Below are the formation energy and mean nearest-neighbour distance for 7 crystals that contain lanthanum. All values were calculated with PBEsol using Quantum ESPRESSO. Not all of these crystals are necessarily possible to make, and some exist only on paper. Calculations like these cannot settle that question.

| crystal | formation energy (eV/atom) | mean nearest-neighbour distance (Å) |
|---|---|---|
| LaAlO3 (C2/m) | −3.2188 | 1.96 |
| LaTaO4 (P-4m2) | −2.9957 | 2.15 |
| LaYBe3As4 (P-6m2) | −0.5057 | 2.35 |
| La4MgZnO8 (Cmmm) | −3.0271 | 2.13 |
| La6AlSb (P4/mmm) | −0.4273 | 3.45 |
| LaSi2 (I4_1/amd) | −0.7252 | 2.60 |
| La4TiAs4C (P-6m2) | −0.6499 | 2.48 |

In most cases, a crystal with a higher formation energy also has a larger mean nearest-neighbour distance. Against this tendency, LaYBe3As4 has a higher formation energy than LaSi2 (−0.5057 eV/atom against −0.7252 eV/atom) and still a smaller mean nearest-neighbour distance (2.35 Å against 2.60 Å).